This table holds calculated effective electron mass and density of 15 crystals of space group I4/m. Method: PBEsol, program: VASP.

| crystal | electron mass (mₑ) | density (g/cm³) |
|---|---|---|
| In2TeS4 | 0.3 | 4.6 |
| ZrHfPb2O6 | 0.3 | 9.4 |
| Sr2ZnTeO6 | 0.3 | 6.1 |
| Lu2YAlO6 | 0.4 | 7.9 |
| Ba2CaWS6 | 0.4 | 4.7 |
| HfSnO3 | 0.4 | 7.1 |
| HfGeO3 | 0.4 | 6.5 |
| CsScTl2F6 | 0.5 | 5.9 |
| Sr2NbBiO6 | 0.6 | 6.5 |
| Y2ScAlO6 | 0.8 | 5.2 |
| Ca2ZrHfO6 | 0.9 | 5.7 |
| Sr2NbAlO6 | 0.9 | 5.5 |
| La2AlBiO6 | 0.9 | 7.5 |
| PbTiO3 | 1.0 | 7.0 |
| Sr2PdTeO6 | 1.3 | 6.3 |

The highest density belongs to ZrHfPb2O6 (9.4 g/cm³), the lowest to In2TeS4 (4.6 g/cm³). Sorting by the effective electron mass leaves the density without a clear pattern. Mean density: 6.7 g/cm³ for the 12 crystals that contain oxygen, 5.1 g/cm³ for the rest.